# Calculated distance to the site's neighbours and substitution energy of point defects in crystals that contain tin

The table lists the distance to the site's neighbours and substitution energy of 13 point defects in crystals that contain tin. All values were calculated with PBEsol in VASP.

| crystal | crystal structure | defect | mean distance to neighbours (Å) | substitution energy (eV) |
|---|---|---|---|---|
| TiSn2Se6 | – | I-doped, sheet, cell of 27 atoms | 3.12 | −0.65 |
| Au5Sn | R32 | In-doped, cell of 24 atoms | 2.92 | −0.10 |
| Si4Sn | R3m | Al-doped, cell of 30 atoms | 2.42 | 0.03 |
| Nb2SnC | P6_3/mmc | B-doped, cell of 32 atoms | 2.23 | 0.16 |
| CdSnAs2 | R-3m | Ga-doped, cell of 28 atoms | 2.67 | 0.21 |
| SnPb3S4 | P4/mmm | Tl-doped, cell of 32 atoms | 3.06 | 0.31 |
| GeSn3O8 | Pmmm | F-doped, cell of 24 atoms | 2.18 | 0.38 |
| Au2PdSn3 | R-3c | Ag-doped, cell of 24 atoms | 2.85 | 1.03 |
| SnC | R-3m | Sb-doped, cell of 28 atoms | 2.23 | 1.12 |
| ZnSnO3 | C2/m | Bi-doped, cell of 30 atoms | 2.23 | 2.53 |
| Si3Sn3N8 | P-6 | Ga-doped, cell of 28 atoms | 1.92 | 3.08 |
| Cu2ZnSnS4 | I-4 | Re-doped, cell of 32 atoms | 2.23 | 3.16 |
| SnSiO4 | P2_1 | P-doped, cell of 24 atoms | 2.22 | 4.84 |

The distance to the site's neighbours is largest for I-doped TiSn2Se6, with 3.12 Å. It is smallest for Ga-doped Si3Sn3N8, with 1.92 Å. A higher substitution energy usually goes with a smaller distance to the site's neighbours here. This is a tendency, not a strict rule.

Ag-doped Au2PdSn3 and B-doped Nb2SnC do not fit the tendency. The substitution energy is 1.03 eV for Ag-doped Au2PdSn3 and 0.16 eV for B-doped Nb2SnC. The distance to the site's neighbours is 2.85 Å for Ag-doped Au2PdSn3 and 2.23 Å for B-doped Nb2SnC, so the distance to the site's neighbours of Ag-doped Au2PdSn3 is larger. Re-doped Cu2ZnSnS4 and F-doped GeSn3O8 form a further exception. Re-doped Cu2ZnSnS4 has the higher substitution energy, 3.16 eV against 0.38 eV, yet its distance to the site's neighbours is larger, 2.23 Å against 2.18 Å. Split the table into the 3 crystals that contain silicon and the rest. The mean distance to the site's neighbours is 2.19 Å for the first group and 2.57 Å for the second.